Here we turn to 6 crystals of space group Pmn2_1. Their lattice parameter b and band gap, as calculated with PBEsol+D3 in GPAW, are listed in the table that follows.

<table>
<tr><th>crystal</th><th>b (Å)</th><th>band gap (eV)</th></tr>
<tr><td>GaAlSb2</td><td>8.6461</td><td>0.765</td></tr>
<tr><td>GaAlAs2</td><td>8.0009</td><td>1.227</td></tr>
<tr><td>GaAlP2</td><td>7.7131</td><td>1.452</td></tr>
<tr><td>GaAlN2</td><td>6.3057</td><td>2.634</td></tr>
<tr><td>GaInN2</td><td>5.8715</td><td>0.426</td></tr>
<tr><td>InAlN2</td><td>5.8162</td><td>1.085</td></tr>
</table>

The band gap does not appear to follow the lattice parameter b in any clear way across this table. The band gap ranges from 0.426 eV for GaInN2 up to 2.634 eV for GaAlN2.